### Elastic constant C13, Poisson's ratio, volume per atom and shear modulus across crystals that contain germanium

The elastic constant C13, Poisson's ratio, volume per atom and shear modulus in this table came from PET-OMat-S calculations run in UPET, one for each of the 10 crystals that contain germanium.

| crystal | structure | C13 (GPa) | Poisson's ratio | volume per atom (Å³) | shear modulus (GPa) |
|---|---|---|---|---|---|
| GeC3 | P-4m2 | 123.26 | 0.17 | 8.727 | 208 |
| GeSn2S3 | P-3m1 | 46.28 | 0.29 | 23.300 | 28 |
| Ru4Ge3Sn | R3 | 109.94 | 0.32 | 15.394 | 63 |
| CuGeTeS | R3m | 51.63 | 0.38 | 19.987 | 18 |
| Si4Ge7Sn3 | R3m | 28.14 | 0.24 | 25.216 | 36 |
| Zn2AuPtGe2 | R3m | 80.01 | 0.44 | 18.776 | 12 |
| YAl2SiGe | P-3m1 | 50.50 | 0.26 | 20.595 | 40 |
| HfGe5Pb4 | I-4 | 34.52 | 0.37 | 32.599 | 11 |
| TiNi6Si3Ge3 | P-6m2 | 107.63 | 0.30 | 12.669 | 74 |
| CoNi2Si3Ge3 | I-4m2 | 113.36 | 0.38 | 14.230 | 35 |

Looking down the volume per atom column, HfGe5Pb4 came out on top with 32.599 Å³, while GeC3 was at the other end with 8.727 Å³. When we lined up volume per atom against elastic constant C13, the crystals with a larger volume per atom mostly had a lower elastic constant C13, though not in every case. One exception was Ru4Ge3Sn against TiNi6Si3Ge3. Ru4Ge3Sn had the larger volume per atom (15.394 Å³ against 12.669 Å³), yet its elastic constant C13 was higher, 109.94 GPa against 107.63 GPa.